Here are 12 crystals with the Heusler structure, each with its Fermi velocity, longitudinal speed of sound and lattice parameter a as calculated by PBEsol. The calculations were run in GPAW 26.7.0.

| crystal | mean Fermi velocity (×10⁵ m/s) | longitudinal speed of sound (km/s) | a (Å) |
|---|---|---|---|
| Ca2LiTl | 3.5 | 3.64 | 7.61 |
| Ca2LiGa | 3.3 | 4.88 | 7.42 |
| KAg2Sb | 6.9 | 3.04 | 7.11 |
| YInCu2 | 6.9 | 4.46 | 6.54 |
| ZnPd2Bi | 7.9 | 3.46 | 6.50 |
| LiIn2Ir | 9.0 | 4.09 | 6.44 |
| HfNi2Sn | 4.0 | 4.61 | 6.20 |
| AlOs2Mo | 3.6 | 5.59 | 6.09 |
| LiAl2Ir | 7.8 | 5.50 | 6.01 |
| LiAl2Rh | 8.1 | 6.47 | 6.00 |
| AlGaRu2 | 5.1 | 6.32 | 5.98 |
| Al2FeRh | 3.9 | 7.07 | 5.84 |

The longitudinal speed of sound and the lattice parameter a are broadly linked in an inverse way, in that crystals with a higher longitudinal speed of sound mostly show a smaller lattice parameter a. One exception is Ca2LiGa. Its longitudinal speed of sound of 4.88 km/s is higher than the 3.46 km/s of ZnPd2Bi, but its lattice parameter a, at 7.42 Å, is larger than that of ZnPd2Bi, at 6.50 Å.

The highest longitudinal speed of sound belongs to Al2FeRh (7.07 km/s), while KAg2Sb has the lowest (3.04 km/s). On average, the longitudinal speed of sound is 6.19 km/s for the 5 crystals that contain aluminium and 4.03 km/s for the remaining ones.